For 10 crystals that contain lutetium, the table gives the band gap and formation energy, all calculated in SIESTA 5.4.2 at the PBEsol level. Band gaps calculated with PBEsol are usually smaller than measured ones.

| crystal | band gap (eV) | formation energy (eV/atom) |
|---|---|---|
| Lu2MgTa (Heusler) | 0.00 | 0.3445 |
| LuIn3 (Cu3Au type) | 0.00 | -0.3793 |
| Lu2CdPd2 (P4/mbm) | 0.00 | -0.7933 |
| Lu3GaN4 (Pm-3m) | 0.00 | -1.6156 |
| LuPb2AsO6 (P4/mmm) | 0.00 | -1.7148 |
| RbLuS2 (R-3m) | 2.01 | -1.9928 |
| LuScNiO4 (I4mm) | 0.00 | -2.5426 |
| LiLuO2 (R-3m) | 4.01 | -3.0379 |
| LuScAl2O6 (Imm2) | 3.78 | -3.4032 |
| Lu3TaO7 (C222_1) | 3.24 | -3.5335 |

At 0.3445 eV/atom, the formation energy of Lu2MgTa is the highest formation energy here. The lowest formation energy is that of Lu3TaO7, at -3.5335 eV/atom. There is a general tendency here: the band gap is mostly smaller where the formation energy is higher. LiLuO2 doesn't follow this tendency: its formation energy is higher than that of Lu3TaO7 (-3.0379 eV/atom against -3.5335 eV/atom), yet its band gap is larger (4.01 eV against 3.24 eV).